Calculated density of states near the Fermi level and density for 15 crystals that contain germanium. Method PBEsol, program VASP 6.6.1. Mean atomic mass: taken from the formula, not computed.

| crystal | DOS within 0.2 eV of the Fermi level (states/eV per atom) | mean atomic mass (u) | density (g/cm³) |
|---|---|---|---|
| WSiGe (Cm) | 0.2 | 95 | 11.1 |
| Ni4SiGe3 (Cm) | 0.4 | 60 | 7.8 |
| Al2Ge3 (Fmmm) | 0.5 | 54 | 5.2 |
| SiGe2Sn3 (P3m1) | 0.2 | 88 | 5.2 |
| GePb (P-3m1) | 0.2 | 140 | 7.4 |
| Si5Ge4C (R3m) | 0.1 | 44 | 3.9 |
| Na6ZnGe2 (C2/m) | 0.1 | 39 | 2.6 |
| PtGe (P-3m1) | 0.3 | 134 | 11.4 |
| PtIrGe2 (Pmc2_1) | 0.2 | 133 | 14.0 |
| CoIrSiGe (Pmn2_1) | 0.5 | 88 | 10.9 |
| CoNiGe4 (R-3m) | 0.3 | 68 | 7.6 |
| NbGe (rock salt) | 0.7 | 83 | 7.8 |
| NbV3Si3Ge (Pm) | 0.6 | 50 | 6.0 |
| CoPd3Si2Ge2 (Pm) | 0.3 | 72 | 8.4 |
| IrRuSiGe (Pmn2_1) | 0.3 | 99 | 11.6 |

The highest density belongs to PtIrGe2 (14.0 g/cm³) and the lowest to Na6ZnGe2 (2.6 g/cm³). Crystals with a higher mean atomic mass mostly have a higher density as well. GePb and CoIrSiGe go against the trend. Mean atomic mass: 140 u and 88 u. Density: 7.4 g/cm³ and 10.9 g/cm³, so the density of GePb is lower. GePb is the less dense of the two even though its atoms are heavier. The reason is space: the volume per atom is 31.5 Å³ for GePb, against 13.4 Å³ for CoIrSiGe. 3 crystals contain iridium. Their mean density is 12.2 g/cm³, against 7.0 g/cm³ for the rest.